This table gives the mean nearest-neighbour distance and surface energy of 9 films that contain tungsten, as obtained from PET-OMat-S calculations carried out in UPET.

| crystal | crystal structure | film | mean nearest-neighbour distance (Å) | surface energy (J/m²) |
|---|---|---|---|---|
| TaWSi4(100) | Cmmm | 4.6 Å | 2.56 | 1.867 |
| WP(110) | I4_1md | 6.8 Å | 2.38 | 1.876 |
| WP2(100) | Cmc2_1 | 9.6 Å | 2.28 | 2.124 |
| WSi2(001) | I4/mmm | 7.8 Å | 2.56 | 2.271 |
| Nb2W(001) | I4/mmm | 14.6 Å | 2.77 | 2.283 |
| Ni4WMo(100) | C2/m | 7.6 Å | 2.53 | 2.491 |
| VW2CN2(010) | Amm2 | 4.3 Å | 2.06 | 2.698 |
| TiWC2(11-20) | R-3m | 4.5 Å | 2.10 | 2.821 |
| TiW4(110) | C2/m | 8.4 Å | 2.60 | 3.351 |

Of all entries, TiW4(110) shows the highest surface energy, at 3.351 J/m², while TaWSi4(100) shows the lowest surface energy, at 1.867 J/m². The mean nearest-neighbour distance does not follow the surface energy in any obvious way here.